# Calculated effective electron mass and band gap of crystals of three elements

The table below lists the effective electron mass and band gap of 7 crystals of three elements, as calculated with r2SCAN in GPAW 26.7.0. The crystal structures had been relaxed with PBEsol before these calculations were made. The column of mean atomic mass followed from the formula alone and was not part of the calculated results.

| crystal | structure | mean atomic mass (u) | electron mass (mₑ) | band gap (eV) |
|---|---|---|---|---|
| ScTaO4 | P2_1 | 48 | 2.1 | 3.63 |
| GeSnS2 | Pm | 64 | 0.2 | 0.50 |
| Ga2CdS4 | spinel | 54 | 0.5 | 1.94 |
| ScNiSb | half-Heusler | 75 | 0.8 | 0.37 |
| LaYCl6 | P-6 | 55 | 2.5 | 4.59 |
| Al3SbAs2 | Imm2 | 59 | 0.3 | 1.38 |
| LiYF4 | I4_1/a | 29 | 0.6 | 8.97 |

A lower mean atomic mass was usually found in the crystals whose band gap was larger. This tendency did not hold for LaYCl6 and ScTaO4. Although LaYCl6 had the larger band gap (4.59 eV against 3.63 eV), its mean atomic mass of 55 u was higher than the 48 u of ScTaO4. Of the crystals in the table, LiYF4 had the largest band gap, at 8.97 eV, and ScNiSb the smallest, at 0.37 eV.